Computed band gap and effective electron mass for crystals that contain indium

I've put the band gap and effective electron mass of 12 crystals that contain indium into the table below. The figures come from PBE calculations run in FLEUR. The structures had already been relaxed with PBEsol before any of these calculations.

| crystal | structure | band gap (eV) | electron mass (mₑ) |
|---|---|---|---|
| LiInTe2 | I4/mcm | 0.404 | 0.204 |
| Lu3InN4 | C2/m | 0.868 | 0.318 |
| ScInBN3 | P3m1 | 1.191 | 0.389 |
| AlInO3 | R32 | 2.567 | 0.266 |
| LuGa2InO6 | P-3m1 | 1.795 | 0.276 |
| NbInC2 | P6_3mc | 0.436 | 0.474 |
| Sc3Ga2InN6 | P2/m | 1.244 | 0.337 |
| AlInCu2O4 | P2/m | 1.087 | 0.575 |
| Al2GaInS6 | R3 | 1.701 | 0.158 |
| AlInO3 | R3c | 2.491 | 0.289 |
| InB3N4 | P-43m | 3.433 | 0.892 |
| In2CdTe4 | I-4 | 0.895 | 0.095 |

The effective electron mass is largest for InB3N4, at 0.892 mₑ, and smallest for In2CdTe4, at 0.095 mₑ. The band gap does not follow the effective electron mass in any clear way in this set.